This table covers 7 films with (0001) faces. For each crystal it gives work function and density of states near the Fermi level. The values come from PW91 calculations run in SIESTA.

```
crystal,crystal structure,film,work function (eV),DOS within 0.2 eV of the Fermi level (states/eV per atom)
Al3Ni2(0001),P-3m1,9.8 Å,3.9,0.2
Pd(0001),hcp,11.4 Å,5.2,2.4
NiRe3(0001),–,"9 Å, Ni at the surface",5.0,0.7
GaCu3(0001),P6_3/mmc,8.5 Å,4.6,0.4
CoNiRe6(0001),–,"9 Å, Co at the surface",4.9,1.0
NiPdRe6(0001),–,"9 Å, Pd at the surface",5.1,0.6
Ag(0001),hcp,14.4 Å,4.4,0.3
```

The highest density of states near the Fermi level in the table is that of Pd(0001), 2.4 states/eV per atom. The lowest is that of Al3Ni2(0001), 0.2 states/eV per atom. The work function and the density of states near the Fermi level mostly rise together. Where the work function is larger, the density of states near the Fermi level is usually higher too. NiPdRe6(0001) and CoNiRe6(0001) are an example of an exception. Although the work function of NiPdRe6(0001) is larger, at 5.1 eV against 4.9 eV, its density of states near the Fermi level is lower, at 0.6 states/eV per atom against 1.0 states/eV per atom.